## Table of maximum gap near the Fermi level and maximum atomic spin moment for point defects in crystals that contain germanium

Below are 11 point defects in crystals that contain germanium with their maximum gap near the Fermi level and maximum atomic spin moment. The values come from PBE calculations in Quantum ESPRESSO 7.5. Before these calculations, the structures were relaxed with PBEsol.

| crystal | crystal structure | defect | max. gap near the Fermi level (eV) | max. spin moment of an atom (μB) |
|---|---|---|---|---|
| Mg2SiGeO6 | R3 | Mg-on-Ge antisite, cell of 40 atoms | 4.7 | 0.15 |
| Zr2SiGeO8 | I-4 | Zr vacancy (site 2 of 2), cell of 23 atoms | 3.2 | 0.59 |
| Hf2SiGeO8 | I-4m2 | 12.5% N | 3.1 | 0.51 |
| Si2GeO6 | C2 | 4.17% N | 3.0 | 0.54 |
| Si2GeN4 | Pm | Ge vacancy (site 1 of 2), cell of 27 atoms | 2.8 | 0.66 |
| Si3GeO8 | C2 | Si vacancy (site 2 of 2), cell of 23 atoms | 2.7 | 0.72 |
| Ge3N4 | I-43d | F interstitial, cell of 29 atoms | 1.7 | 0.09 |
| SiGe3O8 | C2 | 12.5% Cl | 1.5 | 0.12 |
| Si5GeN8 | I-4 | Bi-doped, cell of 28 atoms | 1.4 | 0.13 |
| GeO2 | P3_221 | 16.7% N | 1.3 | 0.61 |
| CrGeTe3 | – | Te-on-Cr antisite, sheet, cell of 30 atoms | 0.4 | 2.84 |

No clear link between the maximum gap near the Fermi level and the maximum atomic spin moment can be seen here. Averaged over the 8 crystals that contain silicon, the maximum atomic spin moment is 0.43 μB, against 1.18 μB for the rest.